**Point defects in crystals that contain palladium: density of states near the Fermi level and distance to the site's neighbours**

Below are 14 point defects in crystals that contain palladium with their density of states near the Fermi level and distance to the site's neighbours. All values were calculated with LDA using VASP.

| crystal | crystal structure | defect | DOS within 0.4 eV of the Fermi level (states/eV per atom) | mean distance to neighbours (Å) |
|---|---|---|---|---|
| CoPdO2 | R-3m | 25% Fe | 0.46 | 1.8753 |
| PdSe2 | Pa-3 | 6.25% As | 0.55 | 2.4954 |
| Co2Pd | CdI2 type | Fe-doped, cell of 27 atoms | 1.08 | 2.5361 |
| PdPt3Si4 | Pm | 8.33% Co, +1.5% biaxial strain in the (010) plane | 0.26 | 2.5742 |
| NiPdSi | P-62m | 16.7% Pt | 0.23 | 2.6218 |
| ZnBe4Pd | F-43m | In-doped, cell of 24 atoms | 0.15 | 2.6244 |
| PdPtSi2 | Pmn2_1 | Ge-doped, cell of 32 atoms | 0.27 | 2.6254 |
| Cu7Pd | Pmmm | 3.57% Cd | 0.29 | 2.6307 |
| PdPt3Si2Ge2 | Pm | 12.5% Al | 0.26 | 2.6378 |
| Pd | fcc | Sb-doped, cell of 27 atoms | 1.44 | 2.7362 |
| TiPdPt2Si4 | Pm | 25% Sb | 0.55 | 2.7545 |
| Pd3PtSi2Ge2 | Pm | 12.5% Pb | 0.27 | 2.7554 |
| In2Pd8Se | P4/mmm | 25% Sn | 0.35 | 2.7890 |
| LaPd2Sb2 | P4/nmm | Ca-doped, cell of 30 atoms | 0.40 | 3.5285 |

No clear link between the distance to the site's neighbours and the density of states near the Fermi level appears in these data. Sb-doped Pd and TiPdPt2Si4 with 25% Sb have nearly the same distance to the site's neighbours (2.7362 Å and 2.7545 Å) but clearly different density of states near the Fermi level: 1.44 states/eV per atom against 0.55 states/eV per atom. The largest distance to the site's neighbours belongs to Ca-doped LaPd2Sb2 and the smallest distance to the site's neighbours to CoPdO2 with 25% Fe.